The density and mean nearest-neighbour distance of 11 crystals that contain titanium were computed at the PBEsol level with the unnamed plane-wave code. The table below gives the results.

```
crystal      structure  density (g/cm³)  mean nearest-neighbour distance (Å)
ScTiN2          P4/nmm              4.9                               2.1069
TiTa3N2           P3m1             13.3                               2.1343
ZrTiSi            Cmcm              5.3                               2.6236
ScHf3Ti4Si8         Pm              6.6                               2.5123
CaTiN2            P3m1              3.9                               2.1278
ZrTi3N4           C2/m              6.1                               2.0958
SrTiO3             R3m              5.2                               2.0667
Ti4Ni3IrSi4         Pm              7.1                               2.3954
TiMoN2          P4/mmm              7.4                               2.1221
Hf3TiO8           Pmm2              9.2                               1.9920
Hf2TiVO8           P-1              7.2                               1.9505
```

The mean nearest-neighbour distance and the density showed no evident connection across these crystals. Across the table, the density ranged from 3.9 g/cm³ for CaTiN2 to 13.3 g/cm³ for TiTa3N2. For TiTa3N2 the mean nearest-neighbour distance was 2.1343 Å and the density 13.3 g/cm³. For TiMoN2 the mean nearest-neighbour distance was close, at 2.1221 Å, but the density was 7.4 g/cm³.